We calculated the net spin moments per atom of 10 crystals that contain bismuth with LDA, using CP2K, and collected the results in the table below. Before the calculations, each structure was relaxed with PBE+D3(BJ). Unlike the other columns, the mean atomic mass needs no calculation. The formula gives it.

| crystal | structure | net moment per atom (μB) | mean atomic mass (u) |
|---|---|---|---|
| MnBi2Te2Se2 | R-3m | 0.71 | 126.6 |
| VBiS4 | P-6m2 | 0.10 | 64.7 |
| MnBi2Te2Se2 | R3m | 0.71 | 126.6 |
| MnBi2Te4 | R-3m | 0.71 | 140.5 |
| VBiP2Br2 | Pm | 0.00 | 80.3 |
| MnInBiTe4 | R3m | 0.66 | 127.0 |
| VBiSe2O2 | P-6m2 | 0.04 | 75.0 |
| VBiSe2S2 | P3m1 | 0.12 | 80.3 |
| MnBiSbTe4 | R3m | 0.71 | 128.0 |
| VBiSe4 | P-6m2 | 0.15 | 96.0 |

Averaged over the 5 crystals that contain vanadium, the net spin moment per atom is 0.08 μB. For the others it is 0.70 μB. As a rule, a higher mean atomic mass comes with a larger net spin moment per atom here, with some exceptions. The tendency does not hold for VBiP2Br2 and VBiS4. With 80.3 u, VBiP2Br2 has a higher mean atomic mass than VBiS4 (64.7 u), while its net spin moment per atom, 0.00 μB, is smaller than that of VBiS4 (0.10 μB).